The workflow computed densities of states near the Fermi level for 8 crystals that contain niobium. It used PBEsol as the method and VASP as the program. The results are collected in the following table. Before these calculations, the structures had been relaxed with PBE. The mean atomic mass is not a calculated result. It follows directly from the chemical formula.

| crystal | structure | mean atomic mass (u) | DOS within 0.2 eV of the Fermi level (states/eV per atom) |
|---|---|---|---|
| BaSrNb2O6 | Fm-3m | 50.7 | 0.244 |
| SrTiNbSnO6 | F-43m | 44.3 | 0.269 |
| Nb3B2 | P4/mbm | 60.1 | 0.289 |
| ZrNbPb2O6 | R3m | 69.5 | 0.391 |
| ZrTi2Nb2N5 | R3m | 44.3 | 0.396 |
| ZrHfNb2N4 | Pmmm | 63.9 | 0.453 |
| NbWO4 | Cmmm | 56.8 | 0.488 |
| ZrNbO4 | P4/mmm | 41.4 | 0.742 |

The highest density of states near the Fermi level in the table is that of ZrNbO4, 0.742 states/eV per atom. The lowest is that of BaSrNb2O6, 0.244 states/eV per atom. Knowing the density of states near the Fermi level of a crystal in this table says little about its mean atomic mass. Of the crystals in the table, 4 contain zirconium. Their mean density of states near the Fermi level is 0.495 states/eV per atom. For the rest the mean is 0.323 states/eV per atom.